## Crystals that contain zirconium: effective electron mass, effective hole mass and minimum direct gap

This entry collects calculated values of the effective electron mass, effective hole mass and minimum direct gap for 8 crystals that contain zirconium. All calculations were carried out in VASP 6.6.1 at the LDA level. All structures used here were previously relaxed with PBEsol.

| crystal | structure | electron mass (mₑ) | hole mass (mₑ) | minimum direct gap (eV) |
|---|---|---|---|---|
| ZrSiC2 | R3m | 0.484 | 0.74 | 0.951 |
| BaSrZr2O6 | Amm2 | 0.514 | 1.26 | 3.441 |
| Zr2HfSnO8 | Amm2 | 0.538 | 1.51 | 2.997 |
| BaSrZrTiO6 | Pmmm | 0.570 | 1.23 | 2.331 |
| BaZr2PbO6 | Amm2 | 0.607 | 1.61 | 3.701 |
| BaCaZr2O6 | Amm2 | 0.761 | 1.82 | 3.612 |
| BaZrAl2O6 | R32 | 1.145 | 1.05 | 3.089 |
| CaZrAl2O6 | R32 | 1.661 | 0.98 | 3.723 |

Crystals with a larger minimum direct gap tend, on the whole, to have a larger effective electron mass as well. The tendency does not hold for BaSrZr2O6 and BaSrZrTiO6. With a minimum direct gap of 3.441 eV, BaSrZr2O6 exceeds BaSrZrTiO6 (2.331 eV) in this respect, but its effective electron mass of 0.514 mₑ is smaller than that of BaSrZrTiO6, which is 0.570 mₑ. At the upper end of the minimum direct gap values stands CaZrAl2O6, with 3.723 eV. At the lower end stands ZrSiC2, with 0.951 eV.